## Crystals of space group R-3 that contain oxygen: lattice parameter c, shear modulus and elastic constant C11

Values of lattice parameter c, shear modulus and elastic constant C11 for 7 crystals of space group R-3 that contain oxygen. They were calculated in the unnamed plane-wave code with LDA.

| crystal | c (Å) | shear modulus (GPa) | C11 (GPa) |
|---|---|---|---|
| MgSiO3 | 13.4241 | 133.65 | 461.80 |
| MgGeO3 | 13.5973 | 106.79 | 380.24 |
| ScGaO3 | 13.6550 | 87.16 | 364.32 |
| MgTiO3 | 13.6840 | 94.98 | 351.41 |
| ScInO3 | 14.1931 | 76.04 | 321.96 |
| MgSnO3 | 13.9246 | 83.64 | 307.68 |
| YScO3 | 14.4358 | 72.56 | 304.03 |

Lattice parameter c and elastic constant C11 tend to move in opposite directions. Where the lattice parameter c is larger, the elastic constant C11 is mostly lower. ScInO3 goes against this: its lattice parameter c is larger than that of MgSnO3 (14.1931 Å against 13.9246 Å), yet its elastic constant C11 is higher (321.96 GPa against 307.68 GPa). The series MgSiO3 13.4241 Å, MgGeO3 13.5973 Å, MgSnO3 13.9246 Å replaces one element by the next one down its group. The lattice parameter c increases every time.